For 7 point defects in crystals that contain aluminium we calculated the change in volume per atom, distance to the site's neighbours and maximum gap near the Fermi level with PBEsol, using VASP 6.6.1. The results are collected in the table below.

| crystal | crystal structure | defect | change in volume (%) | mean distance to neighbours (Å) | max. gap near the Fermi level (eV) |
|---|---|---|---|---|---|
| LiAlO2 | P4_12_12 | 12.5% Cd | 5.2 | 2.29 | 3.39 |
| GaAlN2 | R-3m | 6.25% C | 1.1 | 2.06 | 1.43 |
| AlInAsP | Pmm2 | Mg-doped, cell of 32 atoms | 1.0 | 2.55 | 1.03 |
| Al2CdS4 | spinel | Bi-doped, cell of 28 atoms | 2.9 | 2.64 | 1.03 |
| AlGa3P4 | P-42m | 8.33% Si, +2.4% biaxial strain in the (001) plane | -1.4 | 2.29 | 0.99 |
| GaAlSb2 | Cm | 12.5% Si | -3.2 | 2.45 | 0.58 |
| Al3GaBiSb3 | Pmm2 | Si-doped, cell of 32 atoms | 0.7 | 2.66 | 0.32 |

The largest maximum gap near the Fermi level in the table belongs to LiAlO2 with 12.5% Cd, and the smallest maximum gap near the Fermi level belongs to Si-doped Al3GaBiSb3. Sorting by change in volume per atom and by maximum gap near the Fermi level gives broadly similar orders, since crystals with a larger change in volume per atom tend to have a larger maximum gap near the Fermi level. Bi-doped Al2CdS4 and GaAlN2 with 6.25% C go against this tendency. The change in volume per atom of Bi-doped Al2CdS4 (2.9 %) is larger than that of GaAlN2 with 6.25% C (1.1 %), yet its maximum gap near the Fermi level (1.03 eV) is smaller than the maximum gap near the Fermi level of GaAlN2 with 6.25% C (1.43 eV). The mean maximum gap near the Fermi level is 0.83 eV among the 4 crystals that contain gallium and 1.82 eV among those that do not.